Below are the shear modulus and formation energy of 9 crystals of three elements. We calculated them with PBE, using the unnamed plane-wave code.

```
crystal           shear modulus (GPa)  formation energy (eV/atom)
BaSr3Si8 (R32)                  32.33                       -0.37
Li6MnCl8 (Fm-3m)                16.19                       -1.71
Al4As2S3 (P-6m2)                11.87                       -0.45
ScAlN2 (C2)                    151.99                       -1.43
Sc5Ga3O12 (R3)                  73.35                       -2.84
Zr3HfO8 (C222)                  41.70                       -3.43
Ga3In2As5 (C2)                  32.63                       -0.30
Ti2AlN3 (C2/m)                 182.98                       -1.44
Ta2VB6 (R-3m)                  213.35                       -0.67
```

The highest shear modulus belongs to Ta2VB6, with 213.35 GPa. The lowest shear modulus belongs to Al4As2S3, with 11.87 GPa. There is no clear link between formation energy and shear modulus in this table.